**Table of degree of spin polarisation near the Fermi level and maximum atomic spin moment for crystals that contain manganese**

For 17 crystals that contain manganese we computed the degree of spin polarisation near the Fermi level and maximum atomic spin moment at the LDA level in SIESTA. The results are given in the following table. The crystal structures used here had been relaxed beforehand with PBEsol. The mean atomic mass in the table comes straight from the formula, not from the calculations.

```
crystal              mean atomic mass (u)  degree of spin polarisation (%)  max. spin moment of an atom (μB)
MnFeCo6 (P4/mmm)                       58                             37.3                               2.3
MnCo2Pd5 (Cmmm)                        88                             60.6                               3.7
MnGaCo2 (Heusler)                      61                             79.5                               2.7
MnFeNi5Pt (Immm)                       75                             27.0                               3.2
CaZrMn2Co2 (Imm2)                      60                              7.7                               1.7
MnAs (NiAs type)                       65                             19.2                               2.4
MnMo (Cmmm)                            75                             40.2                               1.4
MnFe3Pd2Pt2 (Pmmm)                    103                             34.6                               3.1
MnFePt6 (P4/mmm)                      160                              2.5                               3.8
MnGe (P2_13)                           64                              8.4                               1.7
MnFeNi6 (Pmm2)                         58                             25.5                               2.8
TaMn2Al (Heusler)                      79                             86.0                               1.1
MnFeNiPd (P4mm)                        69                             46.1                               3.4
MnFeNi4Pd2 (P4/mmm)                    70                             35.6                               3.3
MnNi3 (Cu3Au type)                     58                             16.7                               3.0
MnCu2SnSe4 (I-42m)                     77                             10.7                               4.2
MnFe3 (R-3m)                           56                             44.6                               2.0
```

The maximum atomic spin moment and the degree of spin polarisation near the Fermi level appear unrelated in this table, at least in any clear way. Of all the crystals listed, TaMn2Al has the highest degree of spin polarisation near the Fermi level at 86.0 %, while MnFePt6 has the lowest at 2.5 %.